**Minimum direct gap and formation energy calculated for crystals of space group Pm**

Using GPAW with r2SCAN, we computed the minimum direct gap and formation energy of 9 crystals of space group Pm, and the table reports the results. The column for the mean atomic mass is derived from the formula rather than from the calculations.

| crystal | minimum direct gap (eV) | formation energy (eV/atom) | mean atomic mass (u) |
|---|---|---|---|
| Al6As4PN | 0.342 | -0.6523 | 42.2 |
| In3BN4 | 0.436 | -0.0352 | 51.4 |
| Zn3HgTe2Se2 | 0.714 | -0.5749 | 101.2 |
| AlGa7As8 | 1.112 | -0.4687 | 69.7 |
| Zn3PbTe2Se2 | 1.448 | -0.5576 | 102.1 |
| Mg3Zn4CdO8 | 1.944 | -2.0256 | 35.9 |
| Ti2SnPb3O9 | 2.538 | -2.2025 | 65.3 |
| TaNbSb2O10 | 2.868 | -2.1983 | 48.4 |
| CsRbGe2Br6 | 3.657 | -1.3332 | 84.3 |

Among these crystals, CsRbGe2Br6 has the largest minimum direct gap, 3.657 eV, and Al6As4PN the smallest, 0.342 eV. Crystals with a larger minimum direct gap tend to have a lower formation energy, although the trend is not strict. An example that departs from the trend is AlGa7As8. Its minimum direct gap of 1.112 eV lies above the 0.342 eV of Al6As4PN, yet its formation energy is higher: -0.4687 eV/atom against -0.6523 eV/atom.